This table gives calculated values of the elastic constant C11, transverse speed of sound and Poisson's ratio for 20 crystals of space group P3m1 that contain sulfur. All calculations were carried out with Stillinger-Weber in LAMMPS.

| crystal | C11 (GPa) | transverse speed of sound (km/s) | Poisson's ratio |
|---|---|---|---|
| Zn5HgTeS5 | 108 | 1.62 | 0.4255 |
| CdHg4S5 | 105 | 1.96 | 0.3211 |
| Cd8Te4SeS3 | 81 | 2.15 | 0.2745 |
| Zn3HgS4 | 119 | 2.21 | 0.3615 |
| Zn2HgS3 | 128 | 2.21 | 0.3568 |
| CdHgS2 | 110 | 2.27 | 0.2857 |
| Cd5HgSe4S2 | 100 | 2.31 | 0.2618 |
| Cd7HgTe2S6 | 99 | 2.37 | 0.2695 |
| Cd4TeSeS2 | 93 | 2.37 | 0.2593 |
| Zn5HgSe3S3 | 114 | 2.40 | 0.3205 |
| Cd6Se5S | 100 | 2.42 | 0.2507 |
| Zn3Cd3Se5S | 115 | 2.45 | 0.2796 |
| Zn6Te3Se2S | 148 | 2.52 | 0.3219 |
| Zn4SeS3 | 120 | 2.54 | 0.3475 |
| Zn6TeSe3S2 | 145 | 2.61 | 0.3222 |
| Zn3TeSeS | 163 | 2.65 | 0.3311 |
| Zn2SeS | 123 | 2.71 | 0.3195 |
| Zn6TeS5 | 179 | 2.78 | 0.3540 |
| Zn3TeS2 | 190 | 2.81 | 0.3435 |
| ZnCd5SeS5 | 120 | 2.85 | 0.2419 |

As the elastic constant C11 becomes higher, the transverse speed of sound mostly becomes higher too, with some exceptions. Compare Zn3HgS4 with Cd6Se5S: Zn3HgS4 has the higher elastic constant C11 (119 GPa against 100 GPa) but the lower transverse speed of sound (2.21 km/s against 2.42 km/s). A further exception is Zn2HgS3 compared with Zn5HgSe3S3: Zn2HgS3 has the higher elastic constant C11 (128 GPa against 114 GPa), yet its transverse speed of sound is lower (2.21 km/s against 2.40 km/s). The highest elastic constant C11 here is that of Zn3TeS2, 190 GPa, and the lowest is found for Cd8Te4SeS3, 81 GPa. Averaged over the 13 crystals that contain zinc, the elastic constant C11 is 136 GPa. The remaining crystals average 98 GPa.